## Computed electron affinity, band gap and surface energy for a set of films with (010) faces

This table shows the electron affinity, band gap and surface energy of 9 films with (010) faces. None of the values is measured: all were calculated in VASP with PBE.

| crystal | crystal structure | film | electron affinity (eV) | band gap (eV) | surface energy (J/m²) |
|---|---|---|---|---|---|
| Ga2SiGeO7(010) | Cm | 4.1 Å | 5.58 | 0.557 | 1.71 |
| Ba2PdO3(010) | Immm | 4.1 Å | 2.31 | 0.713 | 0.64 |
| ZrTiPb2O6(010) | Amm2 | 8.0 Å | 2.57 | 2.550 | 0.59 |
| Al2GaSb3(010) | Imm2 | 19.8 Å | 4.09 | 0.598 | 0.57 |
| In4As2PN(010) | Cm | 6.2 Å | 4.39 | 0.632 | 0.51 |
| Ga3Sb2P(010) | Imm2 | 12.7 Å | 4.28 | 0.235 | 0.44 |
| Na2MnCl4(010) | Pbam | 6.0 Å | 3.36 | 2.047 | 0.22 |
| GeSnTeS(010) | Cm | 4.2 Å | 3.78 | 1.074 | 0.15 |
| ZnHg2Te3(010) | Imm2 | 6.9 Å | 4.11 | 0.945 | 0.14 |

The electron affinity ranges from 2.31 eV for Ba2PdO3(010) to 5.58 eV for Ga2SiGeO7(010). If we compare the band gap with the electron affinity, we see a general tendency for a larger band gap to come with a smaller electron affinity. The tendency is not without exceptions. Compare Na2MnCl4(010) with Ba2PdO3(010): the band gap of Na2MnCl4(010), 2.047 eV, is larger than the 0.713 eV of Ba2PdO3(010), and yet the electron affinity of Na2MnCl4(010), 3.36 eV, is larger than that of Ba2PdO3(010), 2.31 eV. The 3 crystals that contain gallium have a mean electron affinity of 4.65 eV, while the others average 3.42 eV.